### Net spin moment per atom and lattice parameter a of crystals of space group P3m1 that contain bromine, calculated values

This entry collects the net spin moment per atom and lattice parameter a of 7 crystals of space group P3m1 that contain bromine. The values are results of rVV10 calculations performed with the unnamed plane-wave code.

```
crystal     net moment per atom (μB)  a (Å)
FeBrCl                           1.3  3.652
FeNi2Br5Cl                       0.9  3.684
Mg2FeBr5Cl                       0.4  3.797
Cd2FeBr5Cl                       0.4  3.923
Mn2PBr                           0.0  3.929
Mn2AsBr                          0.0  4.002
Mn2SbBr                          0.0  4.017
```

The lattice parameter a ranges from 3.652 Å for FeBrCl to 4.017 Å for Mn2SbBr. Taken as a whole, the table shows a smaller lattice parameter a for crystals whose net spin moment per atom is larger.